# Crystals of space group F-43m: lattice parameter a, density and Fermi velocity

The table lists the lattice parameter a, density and Fermi velocity of 8 crystals of space group F-43m. All values were calculated with r2SCAN+rVV10 in VASP.

```
crystal   a (Å)  density (g/cm³)  mean Fermi velocity (×10⁵ m/s)
Ni2CuSn   5.913            9.625                             6.5
Li2GaRh   5.920            5.970                             8.2
Li2GaPt   5.988            8.622                             9.1
Li2GaAu   6.144            8.034                            10.9
Li2InPd   6.340            6.129                             9.3
CuAgPdSn  6.354           10.265                            11.2
InAuPdSn  6.812           11.280                             7.6
Na2LiPb   7.353            4.346                             5.6
```

The highest Fermi velocity belongs to CuAgPdSn, with 11.2 ×10⁵ m/s. The lowest Fermi velocity belongs to Na2LiPb, with 5.6 ×10⁵ m/s. There is no clear trend between density and Fermi velocity in this set of crystals.